## Table of distance to the site's neighbours, substitution energy and change in volume per atom for gallium-doped crystals

For 9 gallium-doped crystals, the table gives the distance to the site's neighbours, substitution energy and change in volume per atom. The values come from calculations with PBE, carried out in VASP.

| crystal | crystal structure | defect | mean distance to neighbours (Å) | substitution energy (eV) | change in volume (%) |
|---|---|---|---|---|---|
| Sb | R-3m | Ga-doped, cell of 32 atoms | 2.80 | 0.32 | -1.52 |
| Al4CuIr | I422 | Ga-doped, cell of 24 atoms | 2.66 | 2.37 | 1.45 |
| Al3Pd2 | P-3m1 | Ga-doped, cell of 30 atoms | 2.59 | 0.46 | 0.18 |
| SrTi2PbO6 | I4mm | Ga-doped, cell of 40 atoms | 2.57 | 0.79 | 5.89 |
| Si4Ge | R-3m | Ga-doped, cell of 30 atoms | 2.42 | 0.47 | 0.01 |
| Si3Sn | P3m1 | Ga-doped, cell of 36 atoms | 2.41 | -0.36 | -1.57 |
| MgSiO3 | C2/m | Ga-doped, cell of 30 atoms | 2.25 | 4.22 | 2.91 |
| MgZnO2 | C2/m | Ga-doped, cell of 36 atoms | 2.08 | 0.94 | 1.45 |
| MgZn2O3 | Imm2 | Ga-doped, cell of 30 atoms | 1.91 | -0.09 | 0.81 |

The substitution energy is highest for Ga-doped MgSiO3 (4.22 eV). It is lowest for Ga-doped Si3Sn (-0.36 eV). Where the substitution energy is higher, the change in volume per atom is usually larger too. Compare Ga-doped Al4CuIr with Ga-doped SrTi2PbO6. The substitution energy is 2.37 eV for Ga-doped Al4CuIr and 0.79 eV for Ga-doped SrTi2PbO6. The change in volume per atom, however, is 1.45 % for Ga-doped Al4CuIr and 5.89 % for Ga-doped SrTi2PbO6, so it is smaller for Ga-doped Al4CuIr. The comparison of Ga-doped Si4Ge and Ga-doped MgZn2O3 likewise runs against the tendency. Ga-doped Si4Ge has a substitution energy of 0.47 eV, which is higher than the -0.09 eV of Ga-doped MgZn2O3. Its change in volume per atom of 0.01 % is nevertheless smaller than the 0.81 % of Ga-doped MgZn2O3. The defect energies are for neutral defects. They assume that atoms are exchanged with the pure elements.